### Calculated mean nearest-neighbour distance and density of crystals of space group I4/mmm

Below are the mean nearest-neighbour distance and density of 15 crystals of space group I4/mmm. These were computed, not measured. We used MEAM as run in LAMMPS 22 Jul 2025. The mean atomic mass was not a result of the calculations. It followed from the formula.

| crystal | mean nearest-neighbour distance (Å) | mean atomic mass (u) | density (g/cm³) |
|---|---|---|---|
| Al6Co | 2.68 | 31.55 | 3.47 |
| Fe3Co2 | 2.47 | 57.08 | 8.13 |
| Fe2Co3 | 2.45 | 57.70 | 8.31 |
| FeNi2 | 2.47 | 57.74 | 8.46 |
| CrNi3 | 2.50 | 57.02 | 8.52 |
| FeCo8 | 2.47 | 58.59 | 8.71 |
| Co5Ni4 | 2.49 | 58.83 | 8.89 |
| Ni3Cu | 2.51 | 59.91 | 8.94 |
| NiCu2 | 2.52 | 61.93 | 8.95 |
| Co4Pd | 2.52 | 68.43 | 9.59 |
| Ni5Pd3 | 2.61 | 76.59 | 10.05 |
| Co2Pd | 2.53 | 74.76 | 10.10 |
| Ni3Pd2 | 2.55 | 77.78 | 10.27 |
| Pd | 2.69 | 106.42 | 12.05 |
| VPt3 | 2.73 | 159.05 | 18.23 |

The largest mean nearest-neighbour distance belonged to VPt3. It came to 2.73 Å. The smallest belonged to Fe2Co3, at 2.45 Å. Density and mean nearest-neighbour distance tended to rise together. A higher density usually came with a larger mean nearest-neighbour distance. The tendency failed for Co5Ni4 and Al6Co. Co5Ni4 had a higher density (8.89 g/cm³ against 3.47 g/cm³). But its mean nearest-neighbour distance of 2.49 Å was smaller than the 2.68 Å of Al6Co.